This table holds calculated values of the formation energy, density and volume per atom for 9 crystals that contain indium. The calculations were done in Quantum ESPRESSO at the rev-vdW-DF2 level. We should keep in mind that the mean atomic mass comes from the formula alone, not from the calculations.

<table>
<tr><th>crystal</th><th>formation energy (eV/atom)</th><th>mean atomic mass (u)</th><th>density (g/cm³)</th><th>volume per atom (Å³)</th></tr>
<tr><td>InGeTe3 (R-3)</td><td>-0.16</td><td>114</td><td>5.96</td><td>31.79</td></tr>
<tr><td>In2B2PN3 (Pmm2)</td><td>0.63</td><td>41</td><td>4.38</td><td>15.36</td></tr>
<tr><td>InBN2 (Amm2)</td><td>0.06</td><td>38</td><td>5.43</td><td>11.74</td></tr>
<tr><td>InGe2SbTe5 (P-3m1)</td><td>-0.13</td><td>113</td><td>6.31</td><td>29.83</td></tr>
<tr><td>Al3InSe4 (Cm)</td><td>-0.69</td><td>64</td><td>4.07</td><td>26.09</td></tr>
<tr><td>GaInSe2 (I4cm)</td><td>-0.53</td><td>86</td><td>5.49</td><td>25.89</td></tr>
<tr><td>InGeBiTe4 (R3m)</td><td>-0.18</td><td>130</td><td>6.86</td><td>31.37</td></tr>
<tr><td>ScInPI (P4mm)</td><td>-0.69</td><td>79</td><td>4.38</td><td>30.08</td></tr>
<tr><td>Ga2InN3 (P6_3/mcm)</td><td>0.05</td><td>49</td><td>4.82</td><td>17.02</td></tr>
</table>

Crystals with a higher mean atomic mass mostly have a higher density as well, although this is a tendency rather than a strict rule. Compare Al3InSe4 with InBN2. Although the mean atomic mass of Al3InSe4 (64 u) is higher than that of InBN2 (38 u), the density of Al3InSe4 (4.07 g/cm³) is lower than that of InBN2 (5.43 g/cm³). At first sight it may seem odd that Al3InSe4 is less dense than InBN2 although its atoms are heavier. The explanation is that they take up more room, with a volume per atom of 26.09 Å³ against 11.74 Å³. Since density is mean atomic mass divided by volume per atom, this is the whole reason. InGeBiTe4 has the highest density of the table, 6.86 g/cm³. At the other end is Al3InSe4, with 4.07 g/cm³.